Summary of surface energy and mean nearest-neighbour distance for films with (100) faces

The following table gives surface energy and mean nearest-neighbour distance for 9 films with (100) faces. These are calculated values, obtained with UPET at the PET-MAD-S 1.6 level.

```
crystal,crystal structure,film,surface energy (J/m²),mean nearest-neighbour distance (Å)
Ti4NbN5(100),I4/m,13.5 Å,1.8,2.05
In2BAsP2(100),I-4m2,5.7 Å,0.6,2.29
PdSn(100),Pnma,12.2 Å,1.2,2.67
RbLiSe(100),P4/nmm,6.8 Å,0.4,2.81
SrAl4(100),I4/mmm,8.8 Å,0.9,2.80
LuZrAu4(100),C2/m,8.9 Å,1.5,2.88
PtBi2(100),I4/mmm,8.5 Å,0.5,2.85
La2Sb(100),I4/mmm,7.0 Å,0.9,3.28
CuSbS2(100),Pnma,9.0 Å,0.5,2.34
```

In this table there is no clear relationship between mean nearest-neighbour distance and surface energy. A similar mean nearest-neighbour distance does not guarantee a similar surface energy. LuZrAu4(100) (2.88 Å) and PtBi2(100) (2.85 Å) have surface energies of 1.5 J/m² and 0.5 J/m² respectively. The largest mean nearest-neighbour distance belongs to La2Sb(100) (3.28 Å) and the smallest to Ti4NbN5(100) (2.05 Å).